Table of electron affinity, minimum direct gap and ionisation energy for films with (001) faces that contain silicon

The electron affinity, minimum direct gap and ionisation energy of 9 films with (001) faces that contain silicon were obtained from PBE calculations run in GPAW 26.7.0, and the results are tabulated here. All crystals were taken in structures that had already been relaxed with PBEsol.

| crystal | crystal structure | film | electron affinity (eV) | minimum direct gap (eV) | ionisation energy (eV) |
|---|---|---|---|---|---|
| NaSi2(001) | P4_132 | 6.4 Å | 3.9 | 0.22 | 4.12 |
| Si3Ge(001) | P2/m | 13.4 Å, H-capped | 3.5 | 0.77 | 4.31 |
| Si(001) | C2/m | 20.4 Å, H-capped | 3.9 | 0.89 | 4.56 |
| SiGeSn(001) | C2/m | 5.3 Å, H-capped | 3.4 | 1.38 | 4.81 |
| Si5Se2O8(001) | – | 9 Å, Se at the surface | 4.0 | 2.47 | 6.46 |
| ZnSiO3(001) | C2/m | 11.0 Å | 4.6 | 2.93 | 7.58 |
| SiGeO4(001) | P2_1 | 14.1 Å | 5.1 | 2.96 | 8.07 |
| Si5S2O8(001) | – | 9 Å, S at the surface | 4.1 | 2.97 | 7.06 |
| SiO2(001) | – | 9 Å, O at the surface | 4.3 | 3.76 | 8.06 |

Crystals with a higher ionisation energy mostly had a larger minimum direct gap as well. ZnSiO3(001) and Si5S2O8(001) went against this. With an ionisation energy of 7.58 eV, ZnSiO3(001) exceeded Si5S2O8(001), at 7.06 eV, yet the minimum direct gap of ZnSiO3(001) was 2.93 eV and thus smaller than the 2.97 eV of Si5S2O8(001). Of the crystals in the table, 5 contain oxygen. Their minimum direct gap averaged 3.02 eV, whereas the others averaged 0.81 eV. Of the crystals in the table, SiO2(001) had the largest minimum direct gap, at 3.76 eV, and NaSi2(001) the smallest, at 0.22 eV.